Computed density of states near the Fermi level, surface energy, work function and band gap for films with (11-20) faces that contain tin

In this table, 9 films with (11-20) faces that contain tin appear with their density of states near the Fermi level, surface energy, work function and band gap. None of the numbers were measured. All were calculated with PBEsol in Quantum ESPRESSO.

| crystal | crystal structure | film | DOS within 0.2 eV of the Fermi level (states/eV per atom) | surface energy (J/m²) | work function (eV) | band gap (eV) |
|---|---|---|---|---|---|---|
| CoCuSn2(11-20) | P-3m1 | 7.9 Å | 0.76 | 1.354 | 4.504 | 0.0 |
| CoAg2Sn2(11-20) | P-6m2 | 6.6 Å | 0.68 | 1.061 | 4.515 | 0.0 |
| HfSn(11-20) | R-3m | 8.0 Å | 0.52 | 1.242 | 3.735 | 0.0 |
| CuAuSn2(11-20) | P-3m1 | 4.2 Å | 0.49 | 0.828 | 4.533 | 0.0 |
| Li2CdGe2Sn(11-20) | R3m | 6.7 Å | 0.41 | 0.614 | 4.221 | 0.0 |
| AlAu2Sn(11-20) | P-6m2 | 8.2 Å | 0.34 | 0.893 | 4.413 | 0.0 |
| Si4Ge2SnC3(11-20) | P3m1 | 5.2 Å | 0.28 | 0.936 | 4.683 | 0.0 |
| Si6SnC(11-20) | R3m | 11.2 Å | 0.26 | 0.901 | 4.242 | 0.0 |
| LiSn2As2(11-20) | R-3m | 6.0 Å | 0.25 | 0.578 | 4.188 | 0.0 |

- Of all entries, CoCuSn2(11-20) has the highest surface energy (1.354 J/m²) and LiSn2As2(11-20) the lowest (0.578 J/m²).
- As a tendency, density of states near the Fermi level and surface energy rise together. Entries with a higher density of states near the Fermi level generally show a higher surface energy.
- One exception is CuAuSn2(11-20): its density of states near the Fermi level is higher than that of Si4Ge2SnC3(11-20) (0.49 states/eV per atom against 0.28 states/eV per atom), yet its surface energy is lower, at 0.828 J/m² against 0.936 J/m².
- Likewise, Li2CdGe2Sn(11-20) has a higher density of states near the Fermi level than Si6SnC(11-20) (0.41 states/eV per atom and 0.26 states/eV per atom, respectively), while its surface energy is lower than that of Si6SnC(11-20) (0.614 J/m² against 0.901 J/m²).